## Table of formation energy, mean nearest-neighbour distance and density for crystals that contain gallium

The formation energy, mean nearest-neighbour distance and density shown here for 12 crystals that contain gallium are calculated values. UPET was used, with PET-OMat-S as the method. Unlike the other columns, the mean atomic mass follows directly from the formula.

| crystal | structure | mean atomic mass (u) | formation energy (eV/atom) | mean nearest-neighbour distance (Å) | density (g/cm³) |
|---|---|---|---|---|---|
| Ga2Tl2Te3Se | Pma2 | 126 | −0.4218 | 2.815 | 6.672 |
| YMnGa | P4/nmm | 71 | −0.3341 | 2.710 | 5.978 |
| AlGaInTe3 | C2/m | 99 | −0.2553 | 2.922 | 5.912 |
| Al2GaSb2As | Imm2 | 74 | −0.2164 | 2.563 | 4.381 |
| Ga3In3SbP5 | Pm | 69 | −0.2370 | 2.474 | 4.591 |
| Ga4SbAs3 | P3m1 | 78 | −0.2549 | 2.519 | 5.116 |
| AlGaAu | R-3m | 98 | −0.3388 | 2.621 | 8.530 |
| AlGa5SbP5 | P3m1 | 54 | −0.3606 | 2.407 | 4.061 |
| BaGa2Te4 | Cccm | 112 | −0.7959 | 2.803 | 5.064 |
| Al2Ga5InN8 | I-4m2 | 39 | −0.6430 | 1.942 | 5.454 |
| AlGa2AsP2 | I-4m2 | 51 | −0.4534 | 2.407 | 3.853 |
| Y3Ga2InN6 | Cm | 50 | −0.7922 | 2.213 | 6.433 |

A tendency can be seen for the mean atomic mass to be higher in crystals whose mean nearest-neighbour distance is larger. An exception is found for YMnGa and Ga4SbAs3: the mean nearest-neighbour distance of YMnGa is larger (2.710 Å against 2.519 Å), yet its mean atomic mass is lower (71 u against 78 u).